**Crystals that contain tantalum: volume per atom and Fermi velocity**

Calculations with PBEsol in CP2K supplied the volume per atom and Fermi velocity shown for the 11 crystals that contain tantalum in this table.

| crystal | structure | volume per atom (Å³) | mean Fermi velocity (×10⁵ m/s) |
|---|---|---|---|
| TiTaC2 | R-3m | 10.4 | 6.87 |
| TaMoC2 | P-3m1 | 10.9 | 3.98 |
| TaNi3 | I4/mmm | 11.9 | 4.37 |
| TaC | zinc blende | 13.7 | 7.12 |
| TaAlRu2 | P4/mmm | 14.5 | 4.91 |
| TaPd3 | I4/mmm | 15.0 | 5.36 |
| TaIr | P4/mmm | 15.6 | 6.46 |
| TiTaW2 | P4mm | 16.2 | 4.38 |
| TaW2 | Fmmm | 16.2 | 7.88 |
| TaGe2 | I4/mmm | 16.3 | 7.82 |
| Ta3Ag | P2/m | 17.4 | 3.68 |

The highest Fermi velocity in the set belongs to TaW2 (7.88 ×10⁵ m/s), and the lowest belongs to Ta3Ag (3.68 ×10⁵ m/s). No consistent pattern links the volume per atom to the Fermi velocity among these crystals. With a Fermi velocity of 4.37 ×10⁵ m/s for TaNi3 and 4.38 ×10⁵ m/s for TiTaW2, the two are close in this respect, whereas the volume per atom is 11.9 Å³ for TaNi3 and 16.2 Å³ for TiTaW2.